**Computed change in volume per atom and distance to the site's neighbours of some point defects in crystals that contain hafnium**

The table below lists the change in volume per atom and distance to the site's neighbours of 19 point defects in crystals that contain hafnium, as calculated with rev-vdW-DF2 in VASP.

| crystal | crystal structure | defect | change in volume (%) | mean distance to neighbours (Å) |
|---|---|---|---|---|
| Zr2HfSe6 | P-31m | Ti-doped, cell of 27 atoms | -1.47 | 2.5967 |
| HfPt2SnSe8 | P2/m | Fe-doped, cell of 24 atoms | -2.17 | 2.4917 |
| Hf2TaSe6 | P-3m1 | Sb-doped, cell of 36 atoms | 0.54 | 2.8348 |
| HfWSe2S2 | P3m1 | Sb-doped, cell of 24 atoms | 1.06 | 2.7228 |
| HfSnSe4 | P-3m1 | As-doped, cell of 24 atoms | -0.23 | 2.7406 |
| ZrHfTa2Se8 | P2/m | 12.5% As | -0.73 | 2.6298 |
| ZrHfSe2S2 | P-3m1 | V-doped, cell of 24 atoms | -3.19 | 2.4547 |
| HfMoTeSe3 | P3m1 | Ta-doped, cell of 24 atoms | 0.71 | 2.6107 |
| HfVTe4 | P2/m | Nb-doped, cell of 24 atoms | 0.66 | 2.8150 |
| Hf2TeSeS2 | Pm | Y-doped, cell of 24 atoms | 2.20 | 2.8409 |
| HfSe2 | CdI2 type | 11.1% Ga | -1.38 | 2.6478 |
| HfWTe3S | P3m1 | V-doped, cell of 24 atoms | -2.51 | 2.4560 |
| Hf2SeS3 | P3m1 | As-doped, cell of 24 atoms | -0.91 | 2.6910 |
| Hf2PtSn2Se10 | P3m1 | 3.33% Cl | 0.27 | 2.8066 |
| HfTiTe2Se2 | Pm | As-doped, cell of 24 atoms | -1.64 | 2.5938 |
| HfTeSe | P-6m2 | Ta-doped, cell of 24 atoms | -1.68 | 2.6472 |
| HfPtSe4 | P-3m1 | 6.25% Sb | 0.04 | 2.6457 |
| HfTiS4 | P3m1 | In-doped, cell of 24 atoms | 1.69 | 2.6077 |
| ZrHf4S10 | C2/m | 10% As | -0.62 | 2.7180 |

Of all the crystals listed, Y-doped Hf2TeSeS2 has the largest change in volume per atom (2.20 %) and V-doped ZrHfSe2S2 the smallest (-3.19 %). Crystals with a larger change in volume per atom mostly have a larger distance to the site's neighbours as well. Not every pair fits, however. For In-doped HfTiS4 and As-doped HfSnSe4 the change in volume per atom is 1.69 % and -0.23 %, and the distance to the site's neighbours is 2.6077 Å and 2.7406 Å, so the larger change in volume per atom here goes with the smaller distance to the site's neighbours. Ta-doped HfMoTeSe3 and ZrHf4S10 with 10% As also run against the tendency. Although the change in volume per atom of Ta-doped HfMoTeSe3 is larger (0.71 %, compared with -0.62 % for ZrHf4S10 with 10% As), its distance to the site's neighbours is smaller, at 2.6107 Å as opposed to 2.7180 Å. The 4 crystals that contain zirconium have a mean change in volume per atom of -1.50 %, the others one of -0.22 %.